### Crystals of two elements: minimum direct gaps

The following table reports calculated minimum direct gaps for 16 crystals of two elements. The calculations were made with MS2, and VASP was used throughout. Structural relaxation preceded these calculations and was carried out with PBEsol. The values of mean atomic mass are taken from the formula of each crystal and were not calculated.

| crystal | minimum direct gap (eV) | mean atomic mass (u) |
|---|---|---|
| SiO2 (P4_12_12) | 5.97 | 20.03 |
| SiO2 (P3_121) | 6.49 | 20.03 |
| SiO2 (P3_221) | 6.50 | 20.03 |
| SiC (wurtzite) | 4.39 | 20.05 |
| TiO2 (P3_121) | 3.86 | 26.62 |
| NaCl (rock salt) | 5.87 | 29.22 |
| SiS2 (I-42d) | 3.58 | 30.74 |
| Ge3N4 (Fd-3m) | 2.36 | 39.13 |
| Si2Ge (C2/m) | 1.48 | 42.93 |
| Si3Sn (Imm2) | 0.74 | 50.74 |
| NaBr (rock salt) | 4.98 | 51.45 |
| Ru2Si3 (P-4c2) | 0.48 | 57.28 |
| P2Se5 (Fdd2) | 0.88 | 65.26 |
| HfO2 (rutile) | 4.17 | 70.16 |
| CdS (P6_3mc) | 1.51 | 72.23 |
| MoSn2 (P6_222) | 0.56 | 111.12 |

Of the crystals in the table, SiO2 (P3_221) has the largest minimum direct gap, at 6.50 eV, and Ru2Si3 the smallest, at 0.48 eV. A tendency is apparent: the minimum direct gap is mostly smaller in those crystals where the mean atomic mass is higher.

Compare HfO2 and Si2Ge: the mean atomic mass is higher for HfO2 (70.16 u against 42.93 u), whereas the minimum direct gap of HfO2 is larger (4.17 eV against 1.48 eV). This does not follow the tendency. With respect to mean atomic mass, Si3Sn and NaBr are almost alike, at 50.74 u and 51.45 u. With respect to minimum direct gap, they are not: 0.74 eV against 4.98 eV. A mean minimum direct gap of 5.40 eV is found for the 5 crystals that contain oxygen, and one of 2.44 eV for all other crystals in the table.